### Crystals of four elements: calculated elastic constant C13 and bulk modulus

The values in the table below are the elastic constant C13 and bulk modulus of 11 crystals of four elements, calculated with SevenNet-0 using SevenNet.

| crystal | C13 (GPa) | bulk modulus (GPa) |
|---|---|---|
| Rb3K3Ag2O2 (P-4m2) | 11 | 19 |
| Ag2HgSiTe4 (I-42m) | 35 | 38 |
| Mg2SiSnSb4 (I-4) | 34 | 40 |
| LiY3Zn2Pd2 (R-3m) | 48 | 58 |
| CaZn6CdS8 (P-42m) | 53 | 63 |
| La2ScInO6 (R3) | 70 | 114 |
| Ti2MnSnO6 (R3) | 78 | 120 |
| KLaZr2O6 (P4/mmm) | 100 | 159 |
| MgZnSi2O6 (R3) | 70 | 178 |
| SiGeSn2O8 (I-4) | 125 | 180 |
| TaWMoP3 (P3m1) | 223 | 221 |

The elastic constant C13 and the bulk modulus broadly go together here, so that a higher elastic constant C13 usually comes with a higher bulk modulus. Ti2MnSnO6 and MgZnSi2O6 go against the trend. With an elastic constant C13 of 78 GPa, Ti2MnSnO6 lies above MgZnSi2O6 at 70 GPa, while its bulk modulus is lower, at 120 GPa against 178 GPa.